Table of shear modulus and Poisson's ratio for crystals that contain gallium

14 crystals that contain gallium listed. Their shear modulus and Poisson's ratio were calculated with PBE, run in the unnamed plane-wave code.

| crystal | shear modulus (GPa) | Poisson's ratio |
|---|---|---|
| GaPO4 (I-4) | 20 | 0.200 |
| Ga7Sb3As4 (R3) | 33 | 0.237 |
| AlGa4Sb5 (I-4m2) | 29 | 0.237 |
| ScGaSi2O7 (C2) | 69 | 0.313 |
| GaInSb2 (R3m) | 22 | 0.262 |
| Ga5InP6 (Cm) | 46 | 0.238 |
| Li4GaBSb2 (R-3m) | 23 | 0.238 |
| GaAlAs2 (Pmn2_1) | 40 | 0.240 |
| AlGaAsP (I2_12_12_1) | 44 | 0.243 |
| GaInO3 (C2/m) | 55 | 0.316 |
| Ga3InN4 (P3m1) | 84 | 0.270 |
| Ga3AlN4 (Pm) | 108 | 0.248 |
| Ga2SbP (P-4m2) | 36 | 0.236 |
| MgGa2O4 (spinel) | 76 | 0.299 |

For Poisson's ratio, GaInO3 is at the top with 0.316 and GaPO4 at the bottom with 0.200. Where the shear modulus is higher, the Poisson's ratio is mostly higher as well. Compare Ga5InP6 and GaInSb2. Ga5InP6 has the higher shear modulus, 46 GPa against 22 GPa. But its Poisson's ratio is lower, 0.238 against 0.262. Average Poisson's ratio: 0.282 over the 4 crystals that contain oxygen, 0.245 over all others.